# Results for crystals of space group P4/mmm: volume per atom and formation energy

The table lists the volume per atom and formation energy of 7 crystals of space group P4/mmm, which we calculate with PET-MAD-S 1.6 in UPET 0.3.1.

| crystal | volume per atom (Å³) | formation energy (eV/atom) |
|---|---|---|
| Ga2PN | 13.259 | 0.286 |
| Ga2Cu | 15.176 | −0.098 |
| Pd2SiGe | 15.178 | −0.244 |
| NbSF2 | 19.518 | −2.269 |
| K2SnPbF6 | 21.034 | −2.572 |
| Rb2IBr | 39.490 | −1.946 |
| CsRbPb2Br6 | 41.614 | −1.564 |

We see formation energy and volume per atom move in opposite directions in most rows: a crystal with a higher formation energy usually has a smaller volume per atom. The tendency does not hold for CsRbPb2Br6 and NbSF2. Although CsRbPb2Br6 has the higher formation energy of the two, −1.564 eV/atom against −2.269 eV/atom, its volume per atom of 41.614 Å³ is larger than the 19.518 Å³ of NbSF2.